**Results for crystals of space group Immm that contain boron: density and lattice parameter a**

We calculated density and lattice parameter a for 7 crystals of space group Immm that contain boron with MACE-MPA-0 in MACE 0.3.16, and the results are collected in the table below. The mean atomic mass column is worked out from the formula and is not an output of the calculations.

```
crystal  density (g/cm³)  a (Å)  mean atomic mass (u)
V3B4                5.40  2.971                    28
FeW2B2             14.14  3.140                    89
Fe2MoB4             7.26  2.999                    36
CrMoB4              6.33  3.027                    32
Co2MoB4             7.45  3.027                    37
Mn3B4               6.55  2.828                    30
CrB4                4.20  2.881                    19
```

In most cases a higher mean atomic mass goes along with a larger lattice parameter a. Fe2MoB4 goes against this: its mean atomic mass is higher than that of CrMoB4 (36 u against 32 u), yet its lattice parameter a is smaller (2.999 Å against 3.027 Å). FeW2B2 comes out on top for lattice parameter a with 3.140 Å, while Mn3B4 sits at the bottom with 2.828 Å.